For 7 crystals that contain oxygen, the effective hole mass, band gap and electronic permittivity were calculated in VASP at the EV93 level and are listed below. Before these calculations, all structures were relaxed using r2SCAN.

| crystal | hole mass (mₑ) | band gap (eV) | electronic relative permittivity |
|---|---|---|---|
| CaLa2SiO6 (R-3) | 1.58 | 4.1 | 4.6 |
| CuAgBi2O4 (P-6m2) | 1.81 | 0.8 | 6.1 |
| Ti2SiGeO8 (I-4m2) | 2.10 | 2.8 | 5.8 |
| Mg2AlGa3O8 (Cm) | 2.35 | 3.3 | 3.4 |
| WSe3O12 (R-3) | 2.39 | 1.3 | 7.0 |
| Mg2Al3GaO8 (Cm) | 2.45 | 4.5 | 3.1 |
| SiGeSn2O8 (I-4m2) | 2.88 | 2.1 | 3.9 |

As a general tendency, a larger band gap goes with a lower electronic permittivity in this table. Against the tendency, CaLa2SiO6 shows a larger band gap than Mg2AlGa3O8 (4.1 eV vs. 3.3 eV), while its electronic permittivity is higher (4.6 vs. 3.4).